The density and mean nearest-neighbour distance of crystals of space group I4/mmm that contain arsenic

Here are the density and mean nearest-neighbour distance I calculated for 7 crystals of space group I4/mmm that contain arsenic, using SevenNet-0 as implemented in SevenNet. Unlike the other columns, the mean atomic mass was not calculated but simply taken from the formula.

```
crystal   density (g/cm³)  mean nearest-neighbour distance (Å)  mean atomic mass (u)
BaFe2As2            6.614                               2.5464                  79.8
SrFe2As2            6.299                               2.5135                  69.8
BaMn2As2            6.288                               2.6016                  79.4
CaFe2As2            5.985                               2.4797                  60.3
BaZn2As2            5.888                               2.7825                  83.6
BaCr2As2            5.887                               2.6560                  78.2
RbFe2As2            5.493                               2.5762                  69.4
```

The mean atomic mass follows the mean nearest-neighbour distance fairly well, in the sense that crystals whose mean nearest-neighbour distance is larger mostly have a higher mean atomic mass too. An example that does not follow the pattern is BaCr2As2, whose mean nearest-neighbour distance of 2.6560 Å exceeds the 2.5464 Å of BaFe2As2, while the mean atomic mass of BaCr2As2 (78.2 u) is lower than that of BaFe2As2 (79.8 u).